# Computed band gaps of crystals of space group Pm

We computed band gaps with PBE+D3(BJ) in the unnamed code for 7 crystals of space group Pm, and the table gives the results. The formula alone gives the mean atomic mass, so that column does not depend on the calculations.

| crystal | band gap (eV) | mean atomic mass (u) |
|---|---|---|
| Ga8Se3S5 | 1.32 | 60 |
| Ga8Se5S3 | 1.13 | 66 |
| Sn8TeSe7 | 1.03 | 102 |
| Ga8TeS7 | 0.98 | 57 |
| Mo4Se3S5 | 0.81 | 65 |
| BaSi8 | 0.00 | 40 |
| C | 0.00 | 12 |

The 4 crystals that contain selenium have a mean band gap of 1.07 eV, and the others one of 0.33 eV. There is a clear tendency in the table for a larger band gap to come with a higher mean atomic mass. The tendency does not hold for Ga8Se3S5 compared with Sn8TeSe7. Although the band gap of Ga8Se3S5 is larger, at 1.32 eV against 1.03 eV, its mean atomic mass of 60 u is lower than the 102 u of Sn8TeSe7.

Band gaps calculated with PBE+D3(BJ) are usually smaller than measured ones.